The table lists lattice parameter a and band gap for 7 crystals of space group I-43m, calculated at the revTPSS level with VASP 6.6.1. Mean atomic masses are taken from the formulas rather than computed.

| crystal | mean atomic mass (u) | a (Å) | band gap (eV) |
|---|---|---|---|
| Na3AsS4 | 34.02 | 7.0539 | 1.711 |
| Na3TaS4 | 47.27 | 7.1402 | 2.291 |
| Na3NbS4 | 36.26 | 7.1258 | 1.906 |
| TaTl3Se4 | 138.75 | 7.8953 | 2.215 |
| NbTl3Se4 | 127.74 | 7.8765 | 1.973 |
| Na3SbS4 | 39.87 | 7.1655 | 2.142 |
| VTl3Se4 | 122.50 | 7.7428 | 1.614 |

Crystals with a larger lattice parameter a mostly have a higher mean atomic mass as well. Compared with Na3TaS4, Na3SbS4 has a larger lattice parameter a, 7.1655 Å against 7.1402 Å, but a lower mean atomic mass, 39.87 u against 47.27 u. The lattice parameter a is largest for TaTl3Se4, at 7.8953 Å, and smallest for Na3AsS4, at 7.0539 Å. The 4 crystals that contain sulfur have a mean lattice parameter a of 7.1213 Å, against 7.8382 Å for the rest. With only one element changing down its group, the lattice parameter a climbs throughout: VTl3Se4 7.7428 Å, NbTl3Se4 7.8765 Å, TaTl3Se4 7.8953 Å.